Below are 14 crystals that contain cadmium with their band gap and mean nearest-neighbour distance. The values come from optB88-vdW calculations run in CP2K 2026.2. The mean atomic mass is taken from the formula of each crystal. It is not a result of the calculations.

| crystal | structure | mean atomic mass (u) | band gap (eV) | mean nearest-neighbour distance (Å) |
|---|---|---|---|---|
| Cd2TeSe | P-4m2 | 108 | 0.28 | 2.7484 |
| Cd6Te3Se2S | P3m1 | 104 | 0.00 | 2.7226 |
| Na2Cd3Te4 | P-43m | 99 | 0.76 | 2.9554 |
| ZnCdTeSe | R3m | 96 | 0.53 | 2.5956 |
| CdSe | rock salt | 96 | 0.00 | 2.8832 |
| CaCd2As2 | P-3m1 | 83 | 0.16 | 2.8208 |
| Na2Cd3Se4 | P-43m | 78 | 0.80 | 2.7568 |
| CdSnS2 | P-6m2 | 74 | 0.00 | 2.5968 |
| CdS | zinc blende | 72 | 0.88 | 2.5803 |
| CdSnO2 | P4/nmm | 66 | 1.05 | 2.2606 |
| Cd3BrCl3F2 | Fmm2 | 62 | 2.32 | 2.3874 |
| CdGeP2 | I-42d | 62 | 0.48 | 2.4310 |
| Sr3CdO4 | Pm-3m | 55 | 0.55 | 2.5432 |
| CdCN2 | R-3m | 38 | 2.27 | 1.5264 |

In most pairs of crystals, the one with the higher mean atomic mass also has the larger mean nearest-neighbour distance. Compare Cd2TeSe with CdSe. With 108 u against 96 u, Cd2TeSe has the higher mean atomic mass. Its mean nearest-neighbour distance, however, is smaller, at 2.7484 Å against 2.8832 Å. Na2Cd3Te4 has the largest mean nearest-neighbour distance in the table, 2.9554 Å. The smallest mean nearest-neighbour distance belongs to CdCN2, at 1.5264 Å.

These results say nothing about whether each crystal can actually be made. Some are known only from calculations.